The mean nearest-neighbour distance, formation energy and minimum direct gap of crystals that contain sodium

For 16 crystals that contain sodium we have calculated the mean nearest-neighbour distance, formation energy and minimum direct gap with PBE, using CP2K, and the results are collected in the following table. The mean atomic mass in the table is not a result of the calculations but follows directly from the formula.

```
crystal     structure  mean nearest-neighbour distance (Å)  mean atomic mass (u)  formation energy (eV/atom)  minimum direct gap (eV)
NaLuC4             Cm                               1.6786                 41.00                       0.194                     3.15
NaAsSe2          R-3m                               2.8186                 63.96                      −0.520                     1.24
NaAg4Cl5         C2/m                               2.8134                 63.17                      −0.785                     1.43
Na2Li2TeO        R-3m                               2.4935                 33.91                      −0.878                     0.23
NaInS2           R-3m                               2.7347                 50.48                      −0.919                     1.92
NaCo2AgO4        C2/m                               2.0713                 39.09                      −0.950                     0.52
NaTlCl2          R-3m                               2.9988                 74.57                      −1.454                     3.47
Na2ICl           R-3m                               3.0145                 52.08                      −1.592                     3.16
KNaCl2           R-3m                               2.9784                 33.25                      −1.936                     4.90
Na3YCl6         Fm-3m                               2.8411                 37.06                      −1.951                     3.86
NaHF2            R-3m                               1.4556                 15.50                      −2.234                     6.88
CsNaPb2F6          R3                               2.5122                 68.43                      −2.477                     3.96
KNa2AlF6        Fm-3m                               2.1324                 22.60                      −2.984                     5.19
NaLaTi2O6       Fm-3m                               2.1120                 35.36                      −2.988                     1.70
BaNaGaF6         P312                               2.0576                 38.23                      −3.102                     6.01
NaLaZrHfO6        I-4                               2.1715                 52.76                      −3.226                     3.85
```

The minimum direct gap ranges from 0.23 eV for Na2Li2TeO up to 6.88 eV for NaHF2. We can see a general tendency here: where the formation energy is higher, the minimum direct gap is mostly smaller. NaLuC4 is one case that doesn't fit. Its formation energy of 0.194 eV/atom is higher than the −0.950 eV/atom of NaCo2AgO4. Its minimum direct gap of 3.15 eV is larger than the 0.52 eV of NaCo2AgO4. Averaging over the 4 crystals that contain fluorine, we obtain a minimum direct gap of 5.51 eV, whereas the rest of the table gives 2.45 eV.